The table lists defect formation energy, maximum shift of a host atom and outward shift of the neighbours for 11 copper vacancies. All values were calculated with r2SCAN in VASP.

| crystal | crystal structure | defect | defect formation energy (eV) | max. shift of a host atom (Å) | mean outward shift of neighbours (Å) |
|---|---|---|---|---|---|
| CuAu3 | Cu3Au type | Cu vacancy, cell of 31 atoms | 0.23 | 0.01 | 0.0 |
| Al7Cu | C2/m | Cu vacancy, cell of 31 atoms | 0.77 | 0.04 | 0.0 |
| TaCu3Se4 | P-43m | Cu vacancy, cell of 31 atoms | 1.07 | 0.05 | 0.0 |
| CuPd | CsCl type | Cu vacancy, cell of 31 atoms | 1.44 | 0.05 | −0.1 |
| NiCu2 | Immm | Cu vacancy, cell of 26 atoms | 1.51 | 0.06 | 0.0 |
| GaCuS2 | I-42d | Cu vacancy, cell of 31 atoms | 0.89 | 0.07 | −0.1 |
| VCu3Se4 | P-43m | Cu vacancy, cell of 31 atoms | 1.08 | 0.08 | −0.1 |
| Al2Cu | I4/mcm | Cu vacancy, cell of 23 atoms | 0.68 | 0.08 | 0.0 |
| CuBS2 | I-42d | Cu vacancy, cell of 31 atoms | 0.65 | 0.09 | −0.1 |
| CrCuS2 | R3m | Cu vacancy, cell of 27 atoms | 0.36 | 0.11 | 0.0 |
| SrHfCu10 | P6/mmm | Cu vacancy (site 2 of 3), cell of 35 atoms | 1.04 | 0.25 | 0.0 |

In this table, the outward shift of the neighbours does not follow the maximum shift of a host atom in any clear way. The Cu vacancy in SrHfCu10 has the largest maximum shift of a host atom in the table, 0.25 Å. The smallest maximum shift of a host atom belongs to the Cu vacancy in CuAu3, with 0.01 Å.

Defect energies are given for neutral defects. Atoms are exchanged with the pure elements.